### Yttrium-doped crystals: maximum gap near the Fermi level and substitution energy

Using r2SCAN in VASP, the maximum gap near the Fermi level and substitution energy were calculated for 8 yttrium-doped crystals, and these values make up the table below.

```
crystal	crystal structure	defect	max. gap near the Fermi level (eV)	substitution energy (eV)
SrF2	fluorite	Y-doped, cell of 24 atoms	7.3	2.1
ZrHf3O8	P-42m	Y-doped, cell of 48 atoms	4.8	2.6
ZrHfO4	I4_1/a	Y-doped, cell of 24 atoms	4.7	2.5
La2O3	P-3m1	Y-doped, cell of 30 atoms	4.3	-0.1
CaH2	Pnma	Y-doped, cell of 24 atoms	3.3	0.7
SrO2	Cmcm	Y-doped, cell of 36 atoms	1.6	-2.0
In2S3	R-3c	Y-doped, cell of 30 atoms	1.2	-3.9
LiZrAlPd	F-43m	Y-doped, cell of 32 atoms	0.9	0.4
```

The substitution energy and the maximum gap near the Fermi level appear to be linked, since a higher substitution energy generally comes with a larger maximum gap near the Fermi level in this set. An example that breaks the trend is Y-doped LiZrAlPd, whose substitution energy of 0.4 eV is higher than the -2.0 eV of Y-doped SrO2, but whose maximum gap near the Fermi level of 0.9 eV is smaller than the 1.6 eV of Y-doped SrO2. The mean substitution energy of the other crystals is -0.6 eV, while the 3 that contain zirconium reach a mean of 1.8 eV. The two ends of the range of substitution energy are Y-doped ZrHf3O8, with the highest substitution energy of 2.6 eV, and Y-doped In2S3, with the lowest substitution energy of -3.9 eV. Only neutral defects are considered, and their energies are relative to the pure elements with which atoms are exchanged.